For 14 films that contain hydrogen, the band gap and surface energy were calculated with PBE using GPAW 26.7.0, and the results are given below.

```json
[
  {"crystal": "TiH2(111)", "crystal structure": "fluorite", "film": "12.8 Å", "band gap (eV)": 0.0, "surface energy (J/m²)": 1.276},
  {"crystal": "Sr2CoH6(111)", "crystal structure": "Fm-3m", "film": "12.9 Å", "band gap (eV)": 0.0, "surface energy (J/m²)": 0.492},
  {"crystal": "LiCuH2(110)", "crystal structure": "I-42d", "film": "7.5 Å", "band gap (eV)": 1.6, "surface energy (J/m²)": 0.551},
  {"crystal": "SrGa2H2(11-20)", "crystal structure": "P-3m1", "film": "6.7 Å", "band gap (eV)": 0.0, "surface energy (J/m²)": 0.911},
  {"crystal": "TiMoHN(11-20)", "crystal structure": "R3m", "film": "4.4 Å", "band gap (eV)": 0.0, "surface energy (J/m²)": 2.228},
  {"crystal": "CsH(110)", "crystal structure": "CsCl type", "film": "5.4 Å", "band gap (eV)": 2.1, "surface energy (J/m²)": 0.137},
  {"crystal": "SrCaH4(100)", "crystal structure": "Pmn2_1", "film": "3.7 Å", "band gap (eV)": 3.4, "surface energy (J/m²)": 0.472},
  {"crystal": "ZrHfH4(010)", "crystal structure": "C2/m", "film": "3.5 Å", "band gap (eV)": 0.0, "surface energy (J/m²)": 1.598},
  {"crystal": "KBH4(110)", "crystal structure": "F-43m", "film": "9.4 Å", "band gap (eV)": 5.3, "surface energy (J/m²)": 0.201},
  {"crystal": "Cs2HF(11-20)", "crystal structure": "R-3m", "film": "6.6 Å", "band gap (eV)": 2.3, "surface energy (J/m²)": 0.219},
  {"crystal": "LuH2(111)", "crystal structure": "fluorite", "film": "5.8 Å", "band gap (eV)": 0.0, "surface energy (J/m²)": 0.890},
  {"crystal": "LiAgH3(11-20)", "crystal structure": "R3c", "film": "10.0 Å", "band gap (eV)": 0.0, "surface energy (J/m²)": 0.229},
  {"crystal": "ZrTiFe2H2(010)", "crystal structure": "Amm2", "film": "9.0 Å", "band gap (eV)": 0.0, "surface energy (J/m²)": 1.559},
  {"crystal": "K2HCl(11-20)", "crystal structure": "R-3m", "film": "8.6 Å", "band gap (eV)": 3.0, "surface energy (J/m²)": 0.239}
]
```

The band gap and the surface energy tend to move in opposite directions: a larger band gap usually goes with a lower surface energy. LiCuH2(110) and LiAgH3(11-20) break the pattern. The band gap is 1.6 eV for LiCuH2(110) and 0.0 eV for LiAgH3(11-20), yet the surface energy of LiCuH2(110), 0.551 J/m², is higher than the 0.229 J/m² of LiAgH3(11-20). The comparison of SrCaH4(100) and CsH(110) gives one more exception. For SrCaH4(100), the band gap is 3.4 eV and the surface energy is 0.472 J/m², while for CsH(110) they are 2.1 eV and 0.137 J/m², so here the larger band gap comes with a surface energy that is higher. The 3 crystals that contain titanium have a mean surface energy of 1.688 J/m², while the others have one of 0.540 J/m². The surface energy of TiMoHN(11-20), 2.228 J/m², is the highest value in the table, and that of CsH(110), 0.137 J/m², is the lowest.